# Ionisation energy and band gap of films with (11-20) faces

Listed here are 8 films with (11-20) faces and their ionisation energy and band gap, each value calculated by VASP with PBEsol.

```
crystal	crystal structure	film	ionisation energy (eV)	band gap (eV)
Ga2In2AsPN2(11-20)	–	7 Å, P at the surface	4.62	0.2
Al2TeC(11-20)	R3m	7.2 Å	4.72	0.8
Ga2CuAgO4(11-20)	P-6m2	7.5 Å	4.76	0.4
AlGaIn2Sb4(11-20)	P3m1	8.9 Å	4.87	1.0
SiGe(11-20)	wurtzite	5.9 Å, H-capped	5.07	2.1
InAgO2(11-20)	R-3m	9.8 Å	5.12	0.5
GaP(11-20)	wurtzite	9.6 Å	5.46	1.5
ZnBeS2(11-20)	R3m	3.6 Å	6.52	3.7
```

Crystals with a larger band gap mostly have a higher ionisation energy, with some exceptions. AlGaIn2Sb4(11-20) and InAgO2(11-20) go against this: AlGaIn2Sb4(11-20) has the larger band gap (1.0 eV against 0.5 eV) but the lower ionisation energy (4.87 eV against 5.12 eV). Ionisation energy is highest for ZnBeS2(11-20) (6.52 eV) and lowest for Ga2In2AsPN2(11-20) (4.62 eV).